# Crystals that contain nitrogen: calculated maximum atomic spin moment and density of states near the Fermi level

For 9 crystals that contain nitrogen we collect here the maximum atomic spin moment and density of states near the Fermi level, obtained from calculations with LDA in VASP 6.6.1. The geometries used here come from an earlier relaxation with PBEsol. Only the mean atomic mass is not a calculated quantity here. It is determined by the chemical formula.

```
crystal      structure  max. spin moment of an atom (μB)  DOS within 0.2 eV of the Fermi level (states/eV per atom)  mean atomic mass (u)
Fe4N             Pm-3m                               2.9                                                      1.115                  47.5
RbVCuN2          P-4m2                               0.0                                                      0.501                  45.6
CrWCN            I-4m2                               1.7                                                      0.681                  65.5
Fe4N             P-43m                               1.6                                                      1.443                  47.5
CrWN2             R-3m                               2.4                                                      0.723                  66.0
V3InN4           Pm-3m                               0.0                                                      0.945                  40.5
Cd2Co3Ni3N2       Pmmm                               0.7                                                      0.921                  60.6
CrWN2            P-6m2                               0.0                                                      0.784                  66.0
TiCrN2            R-3m                               2.0                                                      0.483                  32.0
```

With a mean atomic mass of 65.5 u for CrWCN and 66.0 u for CrWN2 (P-6m2), the two crystals are close in this respect, but their maximum atomic spin moment values of 1.7 μB and 0.0 μB are clearly apart. No clear connection between the mean atomic mass and the maximum atomic spin moment emerges from these data.

It should be kept in mind that some of these crystals exist only on paper. The calculations do not show whether each of them can actually be made.